### Results for crystals that contain silver: mean nearest-neighbour distance and maximum zone-centre phonon frequency without LO shift

This table collects mean nearest-neighbour distance and maximum zone-centre phonon frequency without LO shift for 6 crystals that contain silver, all obtained from r2SCAN+D3(BJ) calculations in VASP 6.6.1.

| crystal | structure | mean nearest-neighbour distance (Å) | max. phonon at Γ, no LO shift (cm⁻¹) |
|---|---|---|---|
| AgCNO | Cmcm | 1.437 | 2219.1 |
| AgNO2 | Imm2 | 1.509 | 1322.6 |
| AgCl | rock salt | 2.749 | 128.6 |
| AgBr | rock salt | 2.868 | 91.9 |
| AgI | P4/nmm | 2.889 | 121.8 |
| AgI | rock salt | 3.034 | 66.1 |

The mean nearest-neighbour distance ranges from 1.437 Å for AgCNO to 3.034 Å for AgI (rock salt). Crystals with a larger mean nearest-neighbour distance mostly have a lower maximum zone-centre phonon frequency without LO shift. Compare AgI (P4/nmm) and AgBr. The mean nearest-neighbour distance is 2.889 Å for AgI (P4/nmm) and 2.868 Å for AgBr, and the maximum zone-centre phonon frequency without LO shift is 121.8 cm⁻¹ for AgI (P4/nmm) and 91.9 cm⁻¹ for AgBr. The crystal with the larger mean nearest-neighbour distance thus has the higher maximum zone-centre phonon frequency without LO shift, against the tendency. Series with one element exchanged down a group: AgCl 2.749 Å, AgBr 2.868 Å, AgI (rock salt) 3.034 Å. The mean nearest-neighbour distance rises at each step.